## Table of band gap and lattice parameter a for crystals of space group P-43m that contain tellurium

This table holds 10 crystals of space group P-43m that contain tellurium. For each one it gives the band gap and lattice parameter a, as calculated with LDA in Quantum ESPRESSO 7.5.

```
crystal,band gap (eV),a (Å)
Be3CdTe4,1.71,5.78
Li2Zn3Te4,1.42,6.08
BeCd3Te4,1.25,6.19
NaLiZn3Te4,1.04,6.24
Zn4Te3Se,1.01,5.90
Zn4TeSe3,0.97,5.68
Na2Zn3Te4,0.96,6.34
Cd3HgTe4,0.17,6.43
CdHg3Te4,0.00,6.44
Hg4Te3Se,0.00,6.36
```

The lattice parameter a ranges from 5.68 Å for Zn4TeSe3 to 6.44 Å for CdHg3Te4. The band gap and the lattice parameter a tend to move in opposite ways. A larger band gap usually comes with a smaller lattice parameter a.

Zn4TeSe3 and Li2Zn3Te4 are a counterexample. With 1.42 eV against 0.97 eV, Li2Zn3Te4 has the larger band gap. But its lattice parameter a is larger: 6.08 Å, against 5.68 Å for Zn4TeSe3. The same happens with BeCd3Te4 and Zn4Te3Se. Here BeCd3Te4 has the larger band gap (1.25 eV, while Zn4Te3Se has 1.01 eV). Still, BeCd3Te4 has the larger lattice parameter a: 6.19 Å against 5.90 Å. Of the crystals here, 3 contain mercury. For them the mean lattice parameter a is 6.41 Å, against 6.03 Å for the others.

Band gaps calculated with LDA are usually smaller than measured ones.